## Computed change in volume per atom and distance to the site's neighbours for a set of point defects in crystals that contain bismuth

Calculated values of change in volume per atom and distance to the site's neighbours are reported here for 7 point defects in crystals that contain bismuth. They were obtained with GPAW at the PBE level.

| crystal | crystal structure | defect | change in volume (%) | mean distance to neighbours (Å) |
|---|---|---|---|---|
| Sc2BiClO4 | P4/mmm | 25% P | 3.3 | 2.744 |
| BiFeO3 | R3c | Ti-doped, cell of 30 atoms | 0.8 | 2.013 |
| PtBi2 | P31m | 16.7% Pb | -0.2 | 2.921 |
| RbBi2 | cubic Laves | 6.25% Cd | -1.6 | 3.367 |
| NiBi | NiAs type | 25% Sb | -2.8 | 2.681 |
| GaBi | zinc blende | 25% Se | -3.3 | 2.688 |
| Bi7Sb | R3m | 14.3% Ge | -7.2 | 2.891 |

The change in volume per atom and the distance to the site's neighbours do not appear to be correlated in any obvious way for these crystals. Across the table, the change in volume per atom is largest for Sc2BiClO4 with 25% P (3.3 %) and smallest for Bi7Sb with 14.3% Ge (-7.2 %).